Band gaps computed for a set of crystals that contain bromine

Using HSE06 in Quantum ESPRESSO, we computed the band gaps of 10 crystals that contain bromine. The table summarizes these results. All structures had been relaxed with r2SCAN+D3(BJ) before these calculations. Unlike the other columns, the mean atomic mass comes from the formula.

| crystal | structure | mean atomic mass (u) | band gap (eV) |
|---|---|---|---|
| Be2BrCl3 | Cm | 34.05 | 7.33 |
| BeBrCl | Ima2 | 41.46 | 6.98 |
| Be2Br3Cl | Cm | 48.86 | 6.67 |
| BeBr2 | Ibam | 56.27 | 6.47 |
| SiBr4 | P2_1/c | 69.54 | 5.30 |
| SiBr3 | C2/m | 66.95 | 5.11 |
| HfBr4 | P2/c | 99.62 | 3.91 |
| ZrHfBr8 | P2 | 90.89 | 3.82 |
| ZrBr4 | P2/c | 82.17 | 3.78 |
| TiBr4 | C2/c | 73.50 | 2.69 |

Crystals with a higher mean atomic mass tend to have a smaller band gap. The trend is not strict. HfBr4 and TiBr4 form an exception. HfBr4 leads in mean atomic mass, with 99.62 u against 73.50 u. Its band gap is larger nonetheless, with 3.91 eV against 2.69 eV. For the 4 crystals that contain beryllium, the band gap averages 6.86 eV. For the others, it averages 4.10 eV.